Films that contain tin: mean nearest-neighbour distance, work function and surface energy

The table lists 21 films that contain tin with their mean nearest-neighbour distance, work function and surface energy, calculated with r2SCAN in the unnamed plane-wave code.

```
crystal             crystal structure    film  mean nearest-neighbour distance (Å)  work function (eV)  surface energy (J/m²)
Ni3Sn(100)                       Pmmn  10.5 Å                                2.526               4.798                    1.6
Si3GeSnC3(11-20)                 P3m1   5.0 Å                                1.926               4.686                    1.3
Sn4S5(001)                       I4/m   8.3 Å                                2.659               4.684                    0.3
SnGeSiC(11-20)                    R3m   9.4 Å                                2.053               4.679                    1.3
SiSn2Pb(010)                   P2_1/m   6.7 Å                                2.701               4.623                    0.6
NiAg2Sn(100)                   Pmn2_1   6.8 Å                                2.721               4.597                    0.9
FeSn(10-11)                    P6/mmm   8.4 Å                                2.592               4.456                    1.3
Cu2AgSn(001)                     Cmcm   4.4 Å                                2.632               4.438                    0.9
InAuSn(0001)                     R-3m   7.6 Å                                2.842               4.424                    0.4
RuSn2(100)                     I4/mcm  15.9 Å                                2.712               4.390                    1.2
CoCuSn2(10-10)                  P-3m1  13.8 Å                                2.523               4.372                    1.2
PtSn4(001)                       Ccce  12.8 Å                                2.701               4.355                    0.6
CuSn(10-10)                 NiAs type   7.1 Å                                2.530               4.307                    0.9
Ti2NiSn(100)                     Ama2   9.1 Å                                2.524               4.214                    1.3
MgNi2Sn(110)                  Heusler  12.9 Å                                2.585               4.172                    1.1
Si3Ge6SnPb2(10-10)               P31m  12.4 Å                                2.493               4.166                    0.6
AuPtSn8(010)                     C222  17.6 Å                                2.788               4.139                    0.4
VSn2(010)                        Fddd   9.5 Å                                2.642               4.086                    1.1
Ti3Sn(10-11)                 P6_3/mmc   3.4 Å                                2.645               3.778                    1.9
Mg2PtSn(0001)                P6_3/mmc  16.9 Å                                2.715               2.613                    0.9
La2Ni2Sn(100)                  P4/mbm   7.5 Å                                2.578               2.474                    1.1
```

The largest work function in the table is found for Ni3Sn(100) (4.798 eV), the smallest for La2Ni2Sn(100) (2.474 eV). No clear relation between the mean nearest-neighbour distance and the work function is seen in this table.